## Computed volume per atom, net spin moment per atom and formation energy in crystals that contain cobalt

The table below lists the volume per atom, net spin moment per atom and formation energy of 9 crystals that contain cobalt, which I calculated with PBE in VASP. The column with the mean atomic mass needs no calculation, since the formula already fixes it.

| crystal | volume per atom (Å³) | net moment per atom (μB) | mean atomic mass (u) | formation energy (eV/atom) |
|---|---|---|---|---|
| BaCoGe (P2_13) | 23.9 | 0.006 | 89.63 | -0.27 |
| YAl9Co (P6_3/mmc) | 17.5 | 0.000 | 35.52 | -0.25 |
| Y3Al2Co6 (Im-3m) | 16.0 | 0.396 | 61.30 | -0.33 |
| CoRh7Ru6 (P3m1) | 13.7 | 0.111 | 98.98 | 0.03 |
| Nb2FeCo3 (P6_3/mmc) | 12.9 | 0.431 | 69.74 | -0.16 |
| CdCoO2 (Pmmm) | 11.9 | 0.000 | 50.84 | -0.64 |
| CoCu7 (Pmmm) | 11.8 | 0.186 | 62.97 | 0.06 |
| V13MnCo12 (R-3m) | 11.8 | 0.000 | 54.78 | -0.17 |
| Cr3Co3B (Fd-3m) | 10.5 | 0.000 | 49.09 | 0.10 |

As a rough rule, the larger the net spin moment per atom, the higher the mean atomic mass, with some exceptions. I would point to Y3Al2Co6 and BaCoGe as a case that goes against this. Although Y3Al2Co6 has the larger net spin moment per atom (0.396 μB, compared with 0.006 μB), its mean atomic mass (61.30 u) is lower than that of BaCoGe (89.63 u).